Calculations with r2SCAN+SOC, performed in the unnamed plane-wave code, provide the volume per atom, density and band gap of 9 crystals that contain thallium, which are shown in the table. The mean atomic mass needs no calculation, since it is determined by the formula of each crystal.

| crystal | volume per atom (Å³) | density (g/cm³) | mean atomic mass (u) | band gap (eV) |
|---|---|---|---|---|
| TlCu2BSe4 (I-4) | 21.014 | 6.5 | 82.27 | 0.20 |
| Tl2BC2 (I4/mmm) | 15.272 | 9.6 | 88.72 | 0.00 |
| TlCuSe2 (I-42d) | 25.544 | 6.9 | 106.47 | 0.00 |
| TlAgS (Pnma) | 24.215 | 7.9 | 114.77 | 0.61 |
| TlAgSe (Pnma) | 24.642 | 8.8 | 130.41 | 0.74 |
| TlCuTe2 (I-42d) | 31.320 | 6.9 | 130.78 | 0.00 |
| RbTlTe2 (P6_3/mmc) | 37.936 | 6.0 | 136.26 | 0.00 |
| TlAgTe (Pnma) | 28.370 | 8.6 | 146.62 | 0.65 |
| Tl3Au (Pm-3n) | 26.393 | 12.7 | 202.53 | 0.00 |

The values of volume per atom span the interval between Tl2BC2, at 15.272 Å³, and RbTlTe2, at 37.936 Å³. A larger volume per atom usually goes together with a higher mean atomic mass in this table.

Not every pair follows this rule. With 31.320 Å³ against 26.393 Å³, TlCuTe2 has a larger volume per atom than Tl3Au, but its mean atomic mass is lower: 130.78 u compared with 202.53 u. The volume per atom increases steadily along the series TlAgS 24.215 Å³, TlAgSe 24.642 Å³, TlAgTe 28.370 Å³, in which one element is replaced by the next one down its group. If the table is divided into the 3 crystals that contain tellurium and the others, the mean volume per atom of the two groups is 32.542 Å³ and 22.847 Å³ respectively.